Each of the 6 crystals of space group P6_3mc that contain carbon below was calculated with PET-OMAD-S+D3(BJ) in UPET, and the table gives the resulting mean nearest-neighbour distance and lattice parameter c.

\begin{tabular}{lrr}
\hline
crystal & mean nearest-neighbour distance (Å) & c (Å) \\
\hline
HfSi2C3 & 1.9207 & 16.16 \\
TiSi2C3 & 1.8991 & 15.60 \\
NbBiC2 & 2.1021 & 13.42 \\
SiSnC2 & 1.9436 & 10.91 \\
HfSiC2 & 1.9394 & 10.78 \\
TiSiC2 & 1.9078 & 10.40 \\
\hline
\end{tabular}

The lattice parameter c ranges from 10.40 Å for TiSiC2 up to 16.16 Å for HfSi2C3. Knowing the mean nearest-neighbour distance of a crystal in this set says little about its lattice parameter c.